The table below gives the change in volume per atom, distance to the site's neighbours and density of states near the Fermi level of 8 tungsten-doped crystals, calculated with r2SCAN in the unnamed code.

```
crystal   crystal structure                     defect  change in volume (%)  mean distance to neighbours (Å)  DOS within 0.4 eV of the Fermi level (states/eV per atom)
TiC               rock salt  W-doped, cell of 32 atoms                  −0.1                           2.1504                                                      0.177
Zr3Ta2C5               R-3m  W-doped, cell of 30 atoms                  −1.6                           2.2786                                                      0.245
Zr2Hf3N5               R-3m  W-doped, cell of 30 atoms                  −1.1                           2.2794                                                      0.295
NbSi2                P6_422  W-doped, cell of 27 atoms                  −1.0                           2.6794                                                      0.298
TaMoN2                  P-6  W-doped, cell of 36 atoms                   0.0                           2.1174                                                      0.495
AlRu              CsCl type  W-doped, cell of 32 atoms                   0.8                           2.5905                                                      0.672
RuMo                WC type  W-doped, cell of 36 atoms                   0.1                           2.7398                                                      0.890
Pd                      fcc  W-doped, cell of 27 atoms                   0.0                           2.7138                                                      1.355
```

Crystals with a larger distance to the site's neighbours tend to have a higher density of states near the Fermi level as well. For W-doped Zr3Ta2C5 and W-doped TaMoN2, the relation is reversed. The distance to the site's neighbours of W-doped Zr3Ta2C5 is larger (2.2786 Å against 2.1174 Å), but its density of states near the Fermi level is lower (0.245 states/eV per atom against 0.495 states/eV per atom). The distance to the site's neighbours ranges from 2.1174 Å for W-doped TaMoN2 to 2.7398 Å for W-doped RuMo.